### Point defects in crystals that contain nitrogen: gap between filled and empty levels, maximum atomic spin moment and defect formation energy

The table lists the gap between filled and empty levels, maximum atomic spin moment and defect formation energy of 13 point defects in crystals that contain nitrogen. All values were calculated with LDA in GPAW.

| crystal | crystal structure | defect | gap between filled and empty levels (eV) | max. spin moment of an atom (μB) | defect formation energy (eV) |
|---|---|---|---|---|---|
| Si3N4 | I-43d | N vacancy, cell of 27 atoms | 0.0 | 0.10 | 5.8 |
| Si3Ge3N8 | R3 | N vacancy (next to 1 Ge and 2 Si), cell of 27 atoms | 0.0 | 0.18 | 4.5 |
| ScAlN2 | R3m | F interstitial, cell of 29 atoms | 0.0 | 0.06 | −1.5 |
| Al2GaN3 | P-3m1 | N interstitial, cell of 25 atoms | 0.0 | 0.12 | 4.8 |
| Al2PN | R3m | P vacancy, cell of 27 atoms | 0.0 | 0.11 | 1.1 |
| Mg2SiGeN4 | P2_1 | Mg vacancy (site 1 of 2), cell of 31 atoms | 0.0 | 0.15 | 6.9 |
| Ge4SN4O | Cm | N vacancy (site 2 of 2), cell of 29 atoms | 0.1 | 0.11 | 3.1 |
| Mg2SiSnN4 | I-4 | Mg vacancy (site 1 of 2), cell of 31 atoms | 0.1 | 0.17 | 6.2 |
| Ge3N4 | P6_3/m | N interstitial, cell of 29 atoms | 0.2 | 0.29 | 4.9 |
| AlN | wurtzite | Al vacancy, cell of 35 atoms | 0.2 | 0.22 | 10.2 |
| Si9Ge3N16 | P1 | N vacancy (site 8 of 16), cell of 27 atoms | 0.2 | 0.16 | 5.9 |
| TiSiN2O | P2_1 | N vacancy (next to 1 Si and 2 Ti), cell of 29 atoms | 0.2 | 0.34 | 4.4 |
| SiGeN2O | Cc | N interstitial, cell of 31 atoms | 1.0 | 0.32 | 3.3 |

There is a trend between the gap between filled and empty levels and the maximum atomic spin moment. Crystals with a larger gap between filled and empty levels mostly show a larger maximum atomic spin moment. The N vacancy in Ge4SN4O and the N vacancy in Si3Ge3N8 go against this trend. The N vacancy in Ge4SN4O has the larger gap between filled and empty levels of the two, 0.1 eV against 0.0 eV. Yet its maximum atomic spin moment is smaller: 0.11 μB against 0.18 μB. The defect energies assume neutral defects. Atoms are exchanged with the pure elements.